# Films that contain sodium: calculated mean nearest-neighbour distance and band gap

The following table contains calculated values of the mean nearest-neighbour distance and band gap for 12 films that contain sodium. The calculations were performed in the unnamed plane-wave code with PBEsol.

```
crystal             crystal structure    film  mean nearest-neighbour distance (Å)  band gap (eV)
NaPb3(111)                 Cu3Au type   8.4 Å                               3.3681           0.00
Na3Bi(110)                      Fm-3m  10.8 Å                               3.1899           0.00
KNa2Cl3(010)                     Immm  14.8 Å                               2.8375           4.93
NaMgAs(101)                    P4/nmm  11.2 Å                               2.7450           0.51
Na3Ag2Cl5(010)                   Immm   8.3 Å                               2.7154           2.05
NaLiGa8(010)                     C2/m   4.2 Å                               2.6082           0.00
Na3LiAgBr2Cl3(100)               Imm2   7.9 Å                               2.5952           2.41
NaCrSe2(11-20)                   R-3m   3.7 Å                               2.5169           0.00
NaMoO2(11-20)                    R-3m   7.1 Å                               2.1022           0.00
K2NaAlF6(110)                   Fm-3m  11.5 Å                               2.0291           5.61
Na2LiNi3O6(001)                   P-1  12.4 Å                               1.9518           0.00
Na3VO4(100)                     I-42m   5.0 Å                               1.8762           2.83
```

The mean nearest-neighbour distance ranges from 1.8762 Å for Na3VO4(100) to 3.3681 Å for NaPb3(111). From these data, no systematic connection between mean nearest-neighbour distance and band gap can be identified.